# Listing of gap between filled and empty levels, outward shift of the neighbours and maximum shift of a host atom for point defects in crystals that contain carbon

The table lists gap between filled and empty levels, outward shift of the neighbours and maximum shift of a host atom for 13 point defects in crystals that contain carbon, calculated with PBEsol in GPAW.

```
crystal	crystal structure	defect	gap between filled and empty levels (eV)	mean outward shift of neighbours (Å)	max. shift of a host atom (Å)
GeC	P6_3mc	C vacancy (site 1 of 2), −2% biaxial strain in the (0001) plane, cell of 31 atoms	0.000	-0.03	0.1
SnC	P6_3mc	C vacancy (site 1 of 2), cell of 31 atoms	0.000	-0.06	0.1
Si5SnC6	P3m1	C vacancy (site 3 of 6), cell of 47 atoms	0.000	0.01	0.2
SiSnC2	P3m1	C vacancy (next to 1 Si and 3 Sn), cell of 35 atoms	0.000	-0.10	0.2
Si4SnC5	P3m1	C vacancy (site 2 of 5), cell of 39 atoms	0.000	0.00	0.2
SiC	zinc blende	Si vacancy, cell of 53 atoms	0.000	0.17	0.2
Ga4C3	R-3m	C vacancy (4-fold site), cell of 27 atoms	0.062	-0.08	0.2
Si2SnC3	I-4m2	Sn-on-Si antisite, cell of 30 atoms	1.151	0.21	0.2
Si5PbC6	P3m1	Si-on-C antisite (site 1 of 6), cell of 36 atoms	0.120	0.26	0.3
Al4C3	R-3m	Al vacancy (site 2 of 2), cell of 27 atoms	0.000	0.16	0.3
GeSiC2	P3m1	Ge-on-C antisite (next to 4 Si), cell of 32 atoms	0.139	0.23	0.3
Ga2CS	Cm	S-on-C antisite, +3.6% biaxial strain in the (10-10) plane, cell of 32 atoms	0.000	0.38	0.4
Si8Ge7C	C2	Si vacancy (site 3 of 4), cell of 31 atoms	0.000	0.47	0.6
```

Across the table, outward shifts of the neighbours and maximum shifts of a host atom mostly rise together. Not every pair follows the rule. The outward shift of the neighbours of the C vacancy in GeC is larger than that of the C vacancy in SiSnC2, -0.03 Å against -0.10 Å, yet its maximum shift of a host atom, 0.1 Å, is smaller than that of the C vacancy in SiSnC2, 0.2 Å.